**Point defects in crystals that contain scandium and their calculated distance to the site's neighbours and change in volume per atom**

Calculated values of the distance to the site's neighbours and change in volume per atom for 7 point defects in crystals that contain scandium are summarized below. The calculations used SevenNet-0 as implemented in SevenNet 0.13.0.

| crystal | crystal structure | defect | mean distance to neighbours (Å) | change in volume (%) |
|---|---|---|---|---|
| ScTe | P6_3/mmc | 25% Y | 3.139 | 4.201 |
| ScAlIn2O6 | R3 | Sn-doped, cell of 40 atoms | 2.106 | 2.862 |
| YScSiO5 | C2 | Cl-doped, cell of 32 atoms | 2.086 | 2.318 |
| ScAl2 | cubic Laves | Y-doped, cell of 24 atoms | 3.221 | 1.582 |
| YSc2In3N6 | Cm | 8.33% O | 2.425 | 0.910 |
| Na2LiSc3S6 | P2/m | Zr-doped, cell of 24 atoms | 2.642 | 0.237 |
| ScAlInN3 | P-3m1 | Hf-doped, cell of 48 atoms | 2.222 | -0.007 |

Sorting the crystals by distance to the site's neighbours does not bring any clear order into their changes in volume per atom.